Below are density, formation energy, volume per atom and band gap for 12 crystals of space group P1. They come from calculations with PBEsol, carried out in VASP 6.6.1.

| crystal | density (g/cm³) | formation energy (eV/atom) | volume per atom (Å³) | band gap (eV) |
|---|---|---|---|---|
| AuPtGe5Sn3 | 9.1 | -0.103 | 20.32 | 0.00 |
| HfV3Se8 | 6.7 | -0.660 | 20.00 | 0.00 |
| HfTiV2O8 | 6.1 | -2.875 | 10.32 | 0.00 |
| GaInAu2S6 | 5.8 | -0.287 | 21.97 | 1.18 |
| Ga6AsP3N2 | 5.0 | -0.363 | 16.99 | 1.43 |
| Zn2Ge2SbAsP2 | 5.0 | -0.103 | 22.26 | 0.44 |
| Cu3AgGe2S6 | 4.7 | -0.323 | 18.83 | 0.00 |
| Si3Sn | 4.1 | 0.184 | 20.66 | 0.00 |
| Al2Ga4AsP5 | 3.8 | -0.430 | 20.60 | 1.43 |
| Al6Ga4In2As3P9 | 3.7 | -0.409 | 21.71 | 1.24 |
| MgZn3Cl8 | 2.7 | -1.324 | 26.12 | 4.26 |
| SiCO4 | 2.4 | -1.892 | 11.93 | 6.35 |

AuPtGe5Sn3 has the highest density here, at 9.1 g/cm³, and SiCO4 the lowest, at 2.4 g/cm³. In most pairs of crystals, the one with the higher density has the smaller band gap. The tendency does not hold for GaInAu2S6 and Si3Sn. Although GaInAu2S6 has the higher density, 5.8 g/cm³ compared with 4.1 g/cm³, its band gap of 1.18 eV is larger than the 0.00 eV of Si3Sn. Taking the 3 crystals that contain germanium separately, their mean density comes to 6.3 g/cm³, while the others average 4.5 g/cm³.